For 6 crystals of space group Pmn2_1 that contain antimony, I computed the mean nearest-neighbour distance and density of states near the Fermi level with the unnamed plane-wave code at the r2SCAN level, and the results are collected in the following table.

| crystal | mean nearest-neighbour distance (Å) | DOS within 0.2 eV of the Fermi level (states/eV per atom) |
|---|---|---|
| AuSnSb | 2.7369 | 0.366 |
| PtSnSb | 2.6717 | 0.311 |
| NiSnSb | 2.5496 | 0.288 |
| InNiPdSb | 2.5926 | 0.333 |
| CoSbS | 2.3501 | 0.065 |
| CuSnSb | 2.5926 | 0.384 |

A higher density of states near the Fermi level usually goes together with a larger mean nearest-neighbour distance in this table. The tendency does not hold for CuSnSb and PtSnSb. The density of states near the Fermi level is 0.384 states/eV per atom for CuSnSb and 0.311 states/eV per atom for PtSnSb, so it is higher for CuSnSb, whereas the mean nearest-neighbour distance of CuSnSb (2.5926 Å) is smaller than that of PtSnSb (2.6717 Å). The mean nearest-neighbour distance is largest for AuSnSb and smallest for CoSbS, with values of 2.7369 Å and 2.3501 Å.